# Calculated maximum shift of a host atom and maximum gap near the Fermi level of point defects in crystals that contain indium

The maximum shift of a host atom and maximum gap near the Fermi level of 12 point defects in crystals that contain indium are shown below. They were computed with VASP at the r2SCAN level.

| crystal | crystal structure | defect | max. shift of a host atom (Å) | max. gap near the Fermi level (eV) |
|---|---|---|---|---|
| AlIn4As5 | Cm | As vacancy (site 3 of 5), cell of 29 atoms | 0.50 | 0.340 |
| AlGa3InSb5 | R3m | In interstitial, cell of 31 atoms | 2.63 | 0.364 |
| ScAl2InN4 | P3m1 | In vacancy, cell of 31 atoms | 0.17 | 0.599 |
| AlIn4As4P | Cm | As vacancy (site 4 of 4), cell of 29 atoms | 0.70 | 0.601 |
| Sc3InN4 | I4/mmm | Sc-on-In antisite, cell of 32 atoms | 0.05 | 0.906 |
| Al2In3AsP4 | Cm | P interstitial, cell of 31 atoms | 0.78 | 1.003 |
| YSc2In2N5 | R3m | Y-on-Sc antisite (site 2 of 2), cell of 30 atoms | 0.07 | 1.159 |
| Y2ScInN4 | I-4m2 | Y-on-Sc antisite, cell of 32 atoms | 0.09 | 1.242 |
| AlGa4In3P8 | Pm | Ga-on-In antisite (site 1 of 3), cell of 32 atoms | 0.14 | 1.437 |
| ScInN2 | R-3m | Sc-on-In antisite, cell of 28 atoms | 0.05 | 2.116 |
| NbInO4 | P2/c | In-on-Nb antisite, cell of 24 atoms | 0.18 | 3.248 |
| MgAlInO4 | Imma | O interstitial, cell of 29 atoms | 0.82 | 3.328 |

The table holds 5 crystals that contain scandium. The mean maximum shift of a host atom is 0.09 Å for these and 0.82 Å for the rest. The maximum gap near the Fermi level does not follow the maximum shift of a host atom in any clear way here.